Shear modulus and elastic constant C13 of 10 crystals of space group P4/mmm, from SevenNet-l3i5 calculations in SevenNet 0.13.0. Mean atomic mass comes from the formula alone.

<table>
<tr><th>crystal</th><th>shear modulus (GPa)</th><th>C13 (GPa)</th><th>mean atomic mass (u)</th></tr>
<tr><td>ScAlP2</td><td>32.81</td><td>66.0</td><td>33.47</td></tr>
<tr><td>ScAlAs2</td><td>29.53</td><td>59.9</td><td>55.45</td></tr>
<tr><td>LaVSO2</td><td>42.39</td><td>74.1</td><td>50.78</td></tr>
<tr><td>SrCaRu2O6</td><td>51.01</td><td>114.7</td><td>42.58</td></tr>
<tr><td>LiLaTa2O6</td><td>48.02</td><td>104.2</td><td>60.37</td></tr>
<tr><td>ScAlSb2</td><td>16.39</td><td>24.0</td><td>78.86</td></tr>
<tr><td>Cr6CoRuN2</td><td>57.90</td><td>189.2</td><td>50.00</td></tr>
<tr><td>FeNi6Pt</td><td>80.98</td><td>187.8</td><td>75.39</td></tr>
<tr><td>Ba2TaRuO6</td><td>75.40</td><td>107.0</td><td>65.27</td></tr>
<tr><td>Sr2ZrTiO6</td><td>90.88</td><td>85.9</td><td>41.03</td></tr>
</table>

Crystals with a higher shear modulus mostly have a higher elastic constant C13. Against the trend, Sr2ZrTiO6 has a higher shear modulus than SrCaRu2O6, 90.88 GPa against 51.01 GPa, while its elastic constant C13 of 85.9 GPa is lower than the 114.7 GPa of SrCaRu2O6. Shear modulus ranges from 16.39 GPa for ScAlSb2 to 90.88 GPa for Sr2ZrTiO6.